This table collects defect formation energy, outward shift of the neighbours and maximum shift of a host atom for 11 point defects in crystals that contain aluminium, each calculated with SevenNet-l3i5 in SevenNet.

| crystal | crystal structure | defect | defect formation energy (eV) | mean outward shift of neighbours (Å) | max. shift of a host atom (Å) |
|---|---|---|---|---|---|
| AlIn3As2P2 | R3m | Al-on-As antisite (next to 1 Al and 3 In), cell of 32 atoms | 2.08 | 0.0 | 0.182 |
| Al2Ga2PN3 | Pmm2 | N vacancy (site 2 of 3), cell of 31 atoms | 3.30 | -0.1 | 0.344 |
| AlGa2SbAs2 | Imm2 | Sb vacancy, cell of 29 atoms | 2.27 | -0.5 | 0.650 |
| Al2Ga3In2As7 | Cm | As vacancy (next to 3 Al and 1 In), cell of 27 atoms | 2.95 | -0.4 | 1.312 |
| Al5NiPt2Ru2 | P4mm | Pt vacancy (next to 8 Al, 5 Pt and 1 Ru), cell of 39 atoms | 1.43 | 0.0 | 0.131 |
| Ti6AlSiC4 | P-6m2 | C vacancy (site 2 of 2), cell of 47 atoms | 1.88 | 0.1 | 0.104 |
| Y3AlN4 | P-43m | Al vacancy, cell of 31 atoms | 5.22 | 1.2 | 1.187 |
| TiTaAl4 | Amm2 | Al vacancy (site 2 of 4), cell of 35 atoms | 1.92 | 0.0 | 0.110 |
| La3Al11 | Immm | Al vacancy (12-fold site), cell of 27 atoms | 0.29 | 0.0 | 0.062 |
| AlIn3P4 | P-4m2 | P-on-In antisite (site 1 of 2), cell of 32 atoms | 1.41 | -0.3 | 0.286 |
| Ti2AlC | P6_3/mmc | Al-on-C antisite, cell of 32 atoms | 4.93 | 0.3 | 0.282 |

As a rule, the entries with a higher defect formation energy are also those with a larger maximum shift of a host atom. Compare the Al vacancy in TiTaAl4 with the P-on-In antisite in AlIn3P4. The Al vacancy in TiTaAl4 has the higher defect formation energy, 1.92 eV against 1.41 eV, and still its maximum shift of a host atom of 0.110 Å is smaller than the 0.286 Å of the P-on-In antisite in AlIn3P4. These are neutral defects, and their energies take the pure elements as the source and sink of atoms.